### Crystals that contain chlorine compared by formation energy, density and mean nearest-neighbour distance

Listed below are 9 crystals that contain chlorine, each with its formation energy, density and mean nearest-neighbour distance, all calculated with PBEsol as implemented in VASP.

```
crystal               formation energy (eV/atom)  density (g/cm³)  mean nearest-neighbour distance (Å)
FeAgAsCl (R3m)                           -0.0725              6.8                                 2.39
LiGaPtCl6 (P-31c)                        -0.8742              4.5                                 2.42
CaSnNCl (R3m)                            -1.0806              4.3                                 2.47
LiAg2Cl6 (P321)                          -0.6020              3.8                                 2.42
CsRbSnCl6 (F-43m)                        -1.5700              3.4                                 2.71
Rb2ScTlCl6 (P4/mmm)                      -1.7194              3.3                                 2.77
Na8Tl2Br2Cl7F (Pm)                       -1.6866              3.6                                 2.76
Cu2Ag3Cl5 (C2/m)                         -0.4025              4.9                                 2.39
Na2Ge2Br3Cl3 (P-4m2)                     -1.0394              3.1                                 2.82
```

Within this set, the highest density belongs to FeAgAsCl (6.8 g/cm³), while the lowest density is found for Na2Ge2Br3Cl3 (3.1 g/cm³). Crystals with a larger mean nearest-neighbour distance tend, on the whole, to have a lower density.

One departure concerns CaSnNCl and LiAg2Cl6. With a mean nearest-neighbour distance of 2.47 Å, CaSnNCl exceeds LiAg2Cl6 (2.42 Å), while its density, at 4.3 g/cm³, is higher than that of LiAg2Cl6, at 3.8 g/cm³. Separating out the 3 crystals that contain silver gives a mean density of 5.2 g/cm³ for this group and 3.7 g/cm³ for the others.